We look at 16 crystals that contain gallium in this table. The columns hold the volume per atom and basal-plane lattice thermal conductivity at 300 K. Every value was calculated with the unnamed code using r2SCAN.

```
crystal      structure  volume per atom (Å³)  basal-plane lattice thermal conductivity at 300 K (W/(m K))
GaN           P4_2/mnm                 11.89                                                       133.60
Al3GaSb4           R3m                 29.32                                                        43.31
GaIn6P7            R3m                 24.98                                                        38.54
Al2GaIn2P5         R3m                 22.49                                                        40.05
Al2GaIn2Sb5        R3m                 31.57                                                        16.70
Ga7InN8           P3m1                 11.85                                                        96.09
Ga4In3P7           R3m                 22.58                                                        39.85
Al2GaIn2As5        R3m                 25.02                                                        23.04
Ga3Ru         P4_2/mnm                 17.55                                                         6.23
AlGa2In2P5       I-4m2                 22.39                                                        41.77
Ga6SbAs3P2        P3m1                 22.85                                                        27.96
GaAl3N4         P6_3mc                 10.65                                                       124.59
Al2Ga3N5           R3m                 10.99                                                       149.47
GaSb          wurtzite                 28.81                                                        31.26
GaSb              R-3m                 29.08                                                        20.89
AlGaIn2N4          R3m                 13.18                                                        72.08
```

The volume per atom and the basal-plane lattice thermal conductivity at 300 K tend to move in opposite directions in this table. A crystal with a larger volume per atom will most often have a lower basal-plane lattice thermal conductivity at 300 K. A few may break the pattern. Here is a case that breaks the rule. Al3GaSb4 has a volume per atom of 29.32 Å³, Ga3Ru one of 17.55 Å³. So the volume per atom is larger for Al3GaSb4. Its basal-plane lattice thermal conductivity at 300 K is 43.31 W/(m K), though, and that is higher than 6.23 W/(m K) for Ga3Ru.